Formation energy and volume per atom calculated for crystals of space group P31m

For 8 crystals of space group P31m, the formation energy and volume per atom were obtained from PET-OMAD-S calculations in UPET and are collected in the following table. These calculations do not reveal whether each of the crystals can be produced. Several of them have so far been described only on paper.

| crystal | formation energy (eV/atom) | volume per atom (Å³) |
|---|---|---|
| B6Sb2PN3 | 0.35 | 10.591 |
| GaIn5N6 | −0.10 | 14.763 |
| Zn6TeS5 | −0.73 | 20.500 |
| GaIn5P6 | −0.23 | 24.459 |
| Sr3Al6InCd2Sb3 | −0.17 | 27.133 |
| GaIn5As6 | −0.21 | 27.269 |
| Cd6TeSe2S3 | −0.55 | 27.307 |
| Mg5CdTe6 | −0.75 | 33.484 |

Among the crystals considered, B6Sb2PN3 has the highest formation energy, at 0.35 eV/atom, while the lowest formation energy, −0.75 eV/atom, is obtained for Mg5CdTe6. A higher formation energy is generally accompanied by a smaller volume per atom, although the trend is not strict. A deviation is observed for GaIn5As6 compared with Zn6TeS5. Its formation energy is higher (−0.21 eV/atom against −0.73 eV/atom), but its volume per atom (27.269 Å³) is larger than that of Zn6TeS5 (20.500 Å³).